Results for crystals that contain zinc: shear modulus, minimum optical phonon frequency and elastic constant C13

Computed values of the shear modulus, minimum optical phonon frequency and elastic constant C13 are given for 10 crystals that contain zinc. We used PET-OMat-S within UPET.

```json
[
  {"crystal": "Zn2CdHgTe4 (I-4)", "shear modulus (GPa)": 17.2, "min. optical phonon at Γ (cm⁻¹)": 33.9, "C13 (GPa)": 30.77},
  {"crystal": "MnZnSn2O6 (R3)", "shear modulus (GPa)": 44.1, "min. optical phonon at Γ (cm⁻¹)": 104.6, "C13 (GPa)": 81.89},
  {"crystal": "ScZn2CuSe4 (I-42m)", "shear modulus (GPa)": 17.8, "min. optical phonon at Γ (cm⁻¹)": 61.9, "C13 (GPa)": 49.68},
  {"crystal": "ZnCdC2S6 (R-3)", "shear modulus (GPa)": 15.5, "min. optical phonon at Γ (cm⁻¹)": -64.5, "C13 (GPa)": 34.59},
  {"crystal": "ZnNi (P4/mmm)", "shear modulus (GPa)": 60.6, "min. optical phonon at Γ (cm⁻¹)": 213.4, "C13 (GPa)": 136.04},
  {"crystal": "Zn5Te2S3 (I-4m2)", "shear modulus (GPa)": 27.1, "min. optical phonon at Γ (cm⁻¹)": 44.5, "C13 (GPa)": 44.32},
  {"crystal": "ZnPbSeS (R3m)", "shear modulus (GPa)": 14.0, "min. optical phonon at Γ (cm⁻¹)": 37.0, "C13 (GPa)": 23.20},
  {"crystal": "Zn2Fe3Ni5 (P4/mmm)", "shear modulus (GPa)": 73.6, "min. optical phonon at Γ (cm⁻¹)": 65.6, "C13 (GPa)": 140.29},
  {"crystal": "Zn2AlCuSe4 (I-42m)", "shear modulus (GPa)": 28.7, "min. optical phonon at Γ (cm⁻¹)": 65.4, "C13 (GPa)": 47.85},
  {"crystal": "Sr2Zn5Cd5 (P-6m2)", "shear modulus (GPa)": 15.4, "min. optical phonon at Γ (cm⁻¹)": 15.7, "C13 (GPa)": 35.08}
]
```

At 140.29 GPa, Zn2Fe3Ni5 shows the highest elastic constant C13 of the set. ZnPbSeS shows the lowest, with 23.20 GPa. Crystals with a higher elastic constant C13 tend to have a higher shear modulus. The trend is not strict. An exception appears for Sr2Zn5Cd5 and Zn2CdHgTe4. Their elastic constants C13 are 35.08 GPa and 30.77 GPa, so the elastic constant C13 of Sr2Zn5Cd5 is higher. Their shear moduli are 15.4 GPa and 17.2 GPa, so the shear modulus of Sr2Zn5Cd5 is lower. The mean elastic constant C13 is 33.48 GPa over the 3 crystals that contain cadmium. It is 74.75 GPa over the remaining crystals.

In the table, imaginary phonon frequencies are listed as negative values. Their presence shows that the structure is unstable as given. Some of these crystals exist only on paper. The calculations do not show which of them can be made.